Results for crystals of space group Im-3m: mean nearest-neighbour distance, formation energy and density

For 14 crystals of space group Im-3m, the mean nearest-neighbour distance, formation energy and density come from calculations with PBEsol in VASP. The table collects them.

| crystal | mean nearest-neighbour distance (Å) | formation energy (eV/atom) | density (g/cm³) |
|---|---|---|---|
| Li7Mg | 2.96 | -0.02 | 0.8 |
| Y3Al4Ni | 2.99 | -0.19 | 4.4 |
| Ga4Cu | 2.43 | 0.06 | 6.4 |
| BaSr3Sn4O12 | 2.21 | -2.31 | 6.5 |
| MnGa4 | 2.39 | -0.21 | 6.6 |
| Ba4ZrHf3O12 | 2.25 | -3.47 | 7.9 |
| Mn12AlGa3 | 2.53 | 0.01 | 8.1 |
| Zr3Cu4Pd | 2.74 | -0.10 | 8.3 |
| Ti4Fe3Re | 2.57 | -0.43 | 8.7 |
| TiMo7 | 2.71 | -0.09 | 9.8 |
| ZrCu4Pd3 | 2.62 | -0.16 | 10.0 |
| Al4RuOs3 | 2.59 | -0.44 | 12.1 |
| Zr4Pt7Ge6 | 2.66 | -0.77 | 12.7 |
| Au4Pt | 2.58 | 0.47 | 15.5 |

At the top of the range in density is Au4Pt, with 15.5 g/cm³. At the bottom is Li7Mg, with 0.8 g/cm³. No clear link between the mean nearest-neighbour distance and the density appears in these results. Ti4Fe3Re and Au4Pt have nearly the same mean nearest-neighbour distance, 2.57 Å and 2.58 Å. Their densities differ clearly, with 8.7 g/cm³ against 15.5 g/cm³.